Here we list elastic constant C11, longitudinal speed of sound, elastic constant C12 and density of states near the Fermi level for 8 crystals of space group P-4m2. The calculations used PBEsol and were run in the unnamed code.

| crystal | C11 (GPa) | longitudinal speed of sound (km/s) | C12 (GPa) | DOS within 0.2 eV of the Fermi level (states/eV per atom) |
|---|---|---|---|---|
| VWC2 | 320.08 | 5.955 | 216 | 0.61 |
| TaIr2Mo5 | 544.74 | 5.686 | 177 | 1.09 |
| TaPt2Mo5 | 521.06 | 5.391 | 168 | 1.08 |
| VAl2Mo5 | 447.82 | 6.951 | 123 | 0.34 |
| AlRuN2 | 313.50 | 7.339 | 120 | 0.65 |
| WGeC2 | 292.86 | 5.581 | 98 | 0.48 |
| In2Cu2SnSb | 93.78 | 3.485 | 75 | 0.34 |
| ZnCuS2 | 120.03 | 5.131 | 58 | 0.63 |

- VWC2 has the highest elastic constant C12 in the table, 216 GPa. ZnCuS2 has the lowest elastic constant C12, 58 GPa.
- In most cases, the elastic constant C12 is higher where the elastic constant C11 is higher. This is a tendency, not a rule.
- Compare TaPt2Mo5 and VWC2. TaPt2Mo5 has the higher elastic constant C11, 521.06 GPa against 320.08 GPa. But its elastic constant C12 is lower, 168 GPa against 216 GPa.